Here are 9 crystals of three elements. For each one the table gives the formation energy, density, density of states near the Fermi level and mean nearest-neighbour distance. These are calculated values, from PBEsol runs in GPAW.

```
crystal           formation energy (eV/atom)  density (g/cm³)  DOS within 0.2 eV of the Fermi level (states/eV per atom)  mean nearest-neighbour distance (Å)
Hf4CN (I-4m2)                         -0.995             13.0                                                        0.4                                2.226
Fe6PdPt (P4/mmm)                       0.029             10.6                                                        1.1                                2.602
AlCuSe2 (Pmn2_1)                      -0.526              4.8                                                        0.0                                2.360
Hf2VRu (P4/mmm)                       -0.280             12.5                                                        1.3                                2.788
LiCuSb (P6_3mc)                       -0.283              6.1                                                        0.5                                2.637
SnPF (P-6m2)                          -0.595              5.8                                                        0.3                                2.576
GaMo2C (R3m)                          -0.202              8.8                                                        0.5                                2.257
Nb6GePb (P-6m2)                       -0.004              9.7                                                        1.1                                2.827
SiGe5Sn2 (P3m1)                        0.074              5.2                                                        0.1                                2.518
```

Here density of states near the Fermi level and density mostly rise together. A higher density of states near the Fermi level usually comes with a higher density. Nb6GePb is an exception. Its density of states near the Fermi level is higher than that of Hf4CN (1.1 states/eV per atom against 0.4 states/eV per atom). Yet its density is lower: 9.7 g/cm³ against 13.0 g/cm³.